**Crystals of space group P2/m: density of states near the Fermi level, mean nearest-neighbour distance and density**

Calculations with r2SCAN in the unnamed code supplied the density of states near the Fermi level, mean nearest-neighbour distance and density for the 17 crystals of space group P2/m listed here. A calculation of this type cannot establish that a crystal can be made, and some of those considered here are so far known only from theory.

| crystal | DOS within 0.2 eV of the Fermi level (states/eV per atom) | mean nearest-neighbour distance (Å) | density (g/cm³) |
|---|---|---|---|
| Ge3Sn | 0.045 | 2.5044 | 5.415 |
| Ge3C | 0.131 | 2.0192 | 5.438 |
| ZrHfMo2N4 | 0.303 | 2.2154 | 9.765 |
| Th3B2C3 | 0.312 | 2.0646 | 9.664 |
| Al5Co | 0.325 | 2.5951 | 3.764 |
| TaWMo2 | 0.377 | 2.7476 | 14.273 |
| HfNbMo2N4 | 0.409 | 2.2070 | 10.130 |
| Ni2CuAuSn4 | 0.419 | 2.5842 | 9.465 |
| SrNb2C2 | 0.461 | 2.2172 | 5.614 |
| NbMo5 | 0.479 | 2.7153 | 9.919 |
| Ti4Si3Ge | 0.493 | 2.6141 | 4.875 |
| Ti2SiGe | 0.498 | 2.6141 | 5.373 |
| WMo3 | 0.522 | 2.7290 | 12.463 |
| MgNbMo2 | 0.677 | 2.7052 | 7.649 |
| TaW | 0.730 | 2.7502 | 18.020 |
| Ta3Ag | 0.865 | 2.7426 | 15.191 |
| LuVMo2 | 0.927 | 2.6607 | 10.184 |

Broadly speaking, mean nearest-neighbour distance and density of states near the Fermi level increase together in this table. The tendency does not hold everywhere. For TaWMo2, the mean nearest-neighbour distance is 2.7476 Å, above the 2.6141 Å of Ti2SiGe, but the density of states near the Fermi level of TaWMo2, 0.377 states/eV per atom, is lower than that of Ti2SiGe, 0.498 states/eV per atom. Of all the entries, LuVMo2 shows the highest density of states near the Fermi level and Ge3Sn the lowest: 0.927 states/eV per atom against 0.045 states/eV per atom.